Given below are volume per atom, elastic constant C44 and formation energy of 18 crystals that contain nitrogen, as calculated with MACE-MPA-0 using MACE.

| crystal | structure | volume per atom (Å³) | C44 (GPa) | formation energy (eV/atom) |
|---|---|---|---|---|
| HfTi2CN2 | I4mm | 10.59 | 163 | −1.56 |
| HfMoCN | R3m | 11.03 | 131 | −0.82 |
| Mg2SiSnN4 | I-4 | 12.61 | 114 | −0.78 |
| LuInN2 | P4/mmm | 13.03 | 113 | −0.84 |
| VMoN2 | R-3m | 9.43 | 112 | −0.60 |
| Zr2Hf2CN3 | P-3m1 | 12.26 | 104 | −1.52 |
| AlIn4N5 | R-3m | 12.06 | 97 | 0.03 |
| BePbN2 | I-42d | 12.00 | 95 | 0.05 |
| Nb2VCN2 | I4mm | 10.54 | 81 | −0.78 |
| Zr2CrN3 | I4/mmm | 11.36 | 81 | −1.27 |
| YAlInN3 | P3m1 | 12.09 | 68 | −0.74 |
| AlGaIn6N8 | P3m1 | 14.72 | 56 | −0.21 |
| Mg2Co2N | P4/mmm | 12.93 | 52 | 0.01 |
| Ca3GaN3 | P4/mmm | 16.49 | 32 | −0.74 |
| Al2Ga3As2N3 | R3m | 15.39 | 26 | −0.37 |
| Li6NCl3 | P-3m1 | 14.32 | 17 | −1.31 |
| Ca6GaN5 | P6_3/mcm | 17.51 | 13 | −0.85 |
| Zn3Tl2TeN2 | P6/mmm | 25.34 | 5 | 0.12 |

A tendency is seen: as the elastic constant C44 rises, the volume per atom mostly falls. Against this trend, the volume per atom of Mg2SiSnN4 (12.61 Å³) is larger than that of Nb2VCN2 (10.54 Å³), even though the elastic constant C44 of Mg2SiSnN4 (114 GPa) is higher than that of Nb2VCN2 (81 GPa). The highest elastic constant C44 is found for HfTi2CN2 (163 GPa), the lowest for Zn3Tl2TeN2 (5 GPa). A mean elastic constant C44 of 133 GPa is found for the 3 crystals that contain hafnium, against 64 GPa for the rest.